Films with (11-20) faces: mean nearest-neighbour distance, band gap and ionisation energy

Below are PBEsol results for 9 films with (11-20) faces. The calculations were run in Quantum ESPRESSO and give the mean nearest-neighbour distance, band gap and ionisation energy of each crystal.

| crystal | crystal structure | film | mean nearest-neighbour distance (Å) | band gap (eV) | ionisation energy (eV) |
|---|---|---|---|---|---|
| LaAgO2(11-20) | R-3m | 7.6 Å | 2.078 | 2.52 | 4.26 |
| KHgSb(11-20) | P6_3/mmc | 7.2 Å | 2.956 | 0.23 | 3.86 |
| GaInN2(11-20) | – | 8 Å, In at the surface | 1.958 | 0.76 | 5.44 |
| Hg5Se2S3(11-20) | R3m | 6.4 Å | 2.513 | 1.03 | 5.61 |
| SrMoSnO6(11-20) | P312 | 8.0 Å | 1.933 | 1.49 | 7.11 |
| Al3GaO6(11-20) | R-3 | 9.7 Å | 1.821 | 3.14 | 7.40 |
| GeTe(11-20) | R3m | 4.2 Å | 2.759 | 0.38 | 4.46 |
| Ba2CaF6(11-20) | P-3m1 | 4.2 Å | 2.359 | 5.86 | 6.86 |
| AlAs(11-20) | wurtzite | 14.0 Å | 2.438 | 1.33 | 5.37 |

The mean nearest-neighbour distance generally decreases with increasing band gap. This holds for most, though not necessarily all, of the crystals. The trend does not hold for Ba2CaF6(11-20) and SrMoSnO6(11-20). Ba2CaF6(11-20) has a larger band gap than SrMoSnO6(11-20) (5.86 eV and 1.49 eV). Its mean nearest-neighbour distance of 2.359 Å is still larger than the 1.933 Å of SrMoSnO6(11-20). AlAs(11-20) and GaInN2(11-20) likewise depart from the tendency. Of the two, AlAs(11-20) has the larger band gap (1.33 eV against 0.76 eV). Its mean nearest-neighbour distance (2.438 Å) is still larger than that of GaInN2(11-20) (1.958 Å). The band gap of Ba2CaF6(11-20) is the largest in this set, at 5.86 eV. At the other end, KHgSb(11-20) has a band gap of 0.23 eV.